The following table contains calculated density of states near the Fermi level, formation energy, density and maximum atomic spin moment for 12 crystals that contain indium. All calculations used PBEsol and were run in VASP.

\begin{tabular}{lrrrr}
\hline
crystal & DOS within 0.2 eV of the Fermi level (states/eV per atom) & formation energy (eV/atom) & density (g/cm³) & max. spin moment of an atom (μB) \\
\hline
InFe2Rh3 (P-3m1) & 1.04 & -0.089 & 10.49 & 3.146 \\
InFe2P (P2\_1) & 0.70 & -0.094 & 7.89 & 1.443 \\
MnAlIn (Fmmm) & 0.61 & 0.009 & 6.14 & 1.678 \\
V2Zn5In (C222) & 0.59 & 0.166 & 7.43 & 1.952 \\
InFe2Co4Si (R-3m) & 0.66 & -0.175 & 8.68 & 2.758 \\
ScCrInC (P-6m2) & 0.78 & -0.293 & 6.28 & 1.428 \\
V2In3As3 (R32) & 0.51 & 0.180 & 7.26 & 1.909 \\
TmInAg2 (Heusler) & 2.56 & -0.338 & 10.14 & 1.358 \\
In2CuGeO6 (P-6m2) & 0.12 & -1.338 & 6.55 & 0.603 \\
In2CoAu4Sn (Pmm2) & 0.79 & 0.035 & 13.06 & 1.797 \\
TmInAu2 (Heusler) & 2.54 & -0.661 & 13.83 & 1.364 \\
CeIn3Cd2Rh (P-4m2) & 1.20 & -0.331 & 8.52 & 0.609 \\
\hline
\end{tabular}

The values of maximum atomic spin moment span the interval between 0.603 μB, for In2CuGeO6, and 3.146 μB, for InFe2Rh3. There is a broad tendency for the formation energy to increase with the maximum atomic spin moment: entries with a larger maximum atomic spin moment mostly show a higher formation energy. A comparison of InFe2Rh3 and V2In3As3 runs against this tendency. InFe2Rh3 has the larger maximum atomic spin moment of the two (3.146 μB against 1.909 μB), while its formation energy (-0.089 eV/atom) is lower than that of V2In3As3 (0.180 eV/atom). The 3 crystals that contain iron have a mean maximum atomic spin moment of 2.449 μB, compared with 1.411 μB for the remainder. Although the maximum atomic spin moment is nearly identical for In2CuGeO6 (0.603 μB) and CeIn3Cd2Rh (0.609 μB), their formation energies differ markedly, at -1.338 eV/atom and -0.331 eV/atom.